# Results for crystals that contain aluminium: elastic constant C13, elastic constant C44 and bulk modulus

The table lists elastic constant C13, elastic constant C44 and bulk modulus for 10 crystals that contain aluminium, calculated with PBEsol in VASP.

\begin{tabular}{lrrrr}
\hline
crystal & structure & C13 (GPa) & C44 (GPa) & bulk modulus (GPa) \\
\hline
AlGa2InSb4 & R3m & 27.1 & 23.95 & 49.24 \\
Al4GaSb2As3 & R3m & 33.1 & 29.35 & 61.69 \\
Ti2NbAl3 & P-3m1 & 38.5 & 43.48 & 122.70 \\
AlIn2Sb2P & I-4m2 & 40.8 & 33.71 & 52.90 \\
Al4GaAs2P3 & R3m & 42.0 & 38.77 & 80.41 \\
Al3BSb4 & P-4m2 & 45.2 & 39.51 & 61.46 \\
TiAl & P-3m1 & 61.2 & 73.37 & 108.27 \\
AlBP2 & P-4m2 & 74.3 & 87.59 & 115.62 \\
Al3InAs2N2 & P-4m2 & 76.7 & 44.34 & 110.09 \\
NbAlWC & P-6m2 & 154.0 & 155.40 & 206.30 \\
\hline
\end{tabular}

The highest bulk modulus in the table belongs to NbAlWC, at 206.30 GPa. At the other end is AlGa2InSb4, with 49.24 GPa. Crystals with a higher bulk modulus mostly have a higher elastic constant C44 as well. Compare Ti2NbAl3 with TiAl. With 122.70 GPa, Ti2NbAl3 has a higher bulk modulus than TiAl (108.27 GPa), and still its elastic constant C44 of 43.48 GPa is lower than that of TiAl, which is 73.37 GPa. Averaged over the 4 crystals that contain antimony, the bulk modulus is 56.32 GPa, against 123.90 GPa for the rest.